# Crystals of space group Cm, calculated density and mean nearest-neighbour distance

The density and mean nearest-neighbour distance shown here for 10 crystals of space group Cm are calculated values. UPET 0.3.1 was used, with PET-OMAD-S as the method. No calculation is needed for the mean atomic mass, which is given by the formula. Not all of these crystals are necessarily possible to make. Calculations of this kind cannot show this, and some of the crystals exist only on paper.

| crystal | density (g/cm³) | mean nearest-neighbour distance (Å) | mean atomic mass (u) |
|---|---|---|---|
| Si3C | 2.76 | 2.040 | 24 |
| KPH2SeO3 | 2.79 | 1.536 | 25 |
| TiSiC2 | 3.57 | 1.923 | 25 |
| YGa2InO6 | 5.96 | 1.947 | 44 |
| Al5GaAs6 | 3.96 | 2.455 | 55 |
| Ga2In3N5 | 6.69 | 2.009 | 55 |
| AlGa3Te2S4 | 4.10 | 2.344 | 62 |
| Li4Sb3Br3 | 3.81 | 2.610 | 63 |
| LiLu4CuAg2S8 | 6.31 | 2.424 | 78 |
| GaIn3As2P2 | 5.12 | 2.478 | 78 |

In general, the mean atomic mass is higher where the mean nearest-neighbour distance is larger. This does not hold for every pair. Si3C has a larger mean nearest-neighbour distance than YGa2InO6 (2.040 Å against 1.947 Å), but a lower mean atomic mass (24 u against 44 u).